Table of volume per atom and density, calculated with PBE in VASP, covering 21 crystals of space group I4/mmm. Mean atomic masses were taken from the formulae and are not outputs of the runs.

```
crystal   volume per atom (Å³)  density (g/cm³)  mean atomic mass (u)
K3Pd                     38.81             2.39                    56
PbSe2I2                  34.73             5.92                   124
Sn2Te3O                  32.05             5.49                   106
TlSn2                    29.15             8.39                   147
PdCl4                    27.94             2.95                    50
Si2BiTe5                 26.22             7.15                   113
KCaZn4                   25.93             3.64                    57
AgCl                     22.04             5.40                    72
AgAs2                    20.30             7.03                    86
Ga2InP3                  18.71             5.14                    58
AgOs2                    18.34            14.74                   163
K2TaH6                   17.97             2.72                    29
Au                       17.94            18.23                   197
TaGa3                    16.09            10.06                    98
MgSi2C2                  15.62             2.22                    21
YNi2P2                   14.16             6.29                    54
Os2Si                    13.46            16.80                   136
Be3Au                    10.60             8.77                    56
HfH6                      8.72             5.02                    26
Li2O                      8.21             2.01                    10
AlB2N3                    6.68             3.75                    15
```

The mean atomic mass broadly follows the density: a higher density usually comes with a higher mean atomic mass. Against the trend, Be3Au has a mean atomic mass of 56 u, lower than the 106 u of Sn2Te3O, even though its density of 8.77 g/cm³ is higher than the 5.49 g/cm³ of Sn2Te3O. Density is mean atomic mass over volume per atom. The atoms of Sn2Te3O are heavier than those of Be3Au, but they occupy 32.05 Å³ each against 10.60 Å³, and that is why Sn2Te3O comes out less dense. Averaged over the 3 crystals that contain potassium, the density is 2.92 g/cm³. The remaining crystals average 7.52 g/cm³. The highest density in the table is that of Au (18.23 g/cm³), the lowest that of Li2O (2.01 g/cm³). Densities from PBE are usually slightly too low, since its volumes come out slightly too large.